## Calculated density and volume per atom of crystals of two elements

Below are the density and volume per atom of 12 crystals of two elements. These were computed, not measured. We used RPBE+D4 as run in VASP 6.6.1. Unlike the other columns, the mean atomic mass was not computed. It was derived from the formula.

```
crystal   structure  mean atomic mass (u)  density (g/cm³)  volume per atom (Å³)
MoTe2        P2_1/m                   117              8.2                  23.7
TaAs         I4_1md                   128             12.4                  17.2
NbTe        WC type                   110              8.8                  20.9
ScAl3    Cu3Au type                    31              3.2                  16.6
CuO            C2/c                    40              6.2                  10.7
AlSn        WC type                    73              5.0                  24.0
TiTe2     CdI2 type                   101              6.7                  25.1
CdS         WC type                    72              5.8                  20.5
TlBi2        P6/mmm                   207             11.1                  30.9
CoO       rock salt                    37              6.6                   9.5
AlNi3    Cu3Au type                    51              7.7                  10.9
MoS2       P6_3/mmc                    53              5.3                  16.7
```

We saw a tendency in the table. Where the mean atomic mass was higher, the density was mostly higher too. AlSn went against this. Its mean atomic mass was higher than that of CoO (73 u against 37 u). Yet its density was lower: 5.0 g/cm³ against 6.6 g/cm³. AlSn had heavier atoms than CoO but a lower density. The reason was space. The volume per atom was 24.0 Å³ for AlSn and 9.5 Å³ for CoO. Dividing mass by this volume put AlSn behind. The highest density belonged to TaAs. It came to 12.4 g/cm³. The lowest belonged to ScAl3, at 3.2 g/cm³. The 3 crystals that contain aluminium had a mean density of 5.3 g/cm³. The others averaged 7.9 g/cm³.